## Density, band gap and volume per atom of crystals of space group I4_1/amd

Below are the density, band gap and volume per atom of 9 crystals of space group I4_1/amd. They were calculated with VASP, using r2SCAN+rVV10. Unlike the other columns, the mean atomic mass was obtained from the formula alone.

| crystal | density (g/cm³) | band gap (eV) | mean atomic mass (u) | volume per atom (Å³) |
|---|---|---|---|---|
| BiO2 | 7.6 | 0.0 | 80.3 | 17.5 |
| Sn | 7.3 | 0.0 | 118.7 | 27.1 |
| In | 7.1 | 0.0 | 114.8 | 26.8 |
| Ge | 6.6 | 0.0 | 72.6 | 18.4 |
| LiInO2 | 5.9 | 2.6 | 38.4 | 10.8 |
| NaBiS2 | 5.4 | 1.0 | 74.0 | 22.9 |
| LiGaO2 | 5.3 | 4.2 | 27.2 | 8.6 |
| LaVO4 | 4.7 | 3.4 | 42.3 | 15.1 |
| LiAlO2 | 3.6 | 7.2 | 16.5 | 7.7 |

As a tendency, the volume per atom was larger for crystals with a higher mean atomic mass. BiO2 was an exception when compared with Ge. Its mean atomic mass was higher, 80.3 u against 72.6 u, and yet its volume per atom was smaller, 17.5 Å³ against 18.4 Å³. Of all entries, the volume per atom of Sn was largest (27.1 Å³), and that of LiAlO2 was smallest (7.7 Å³).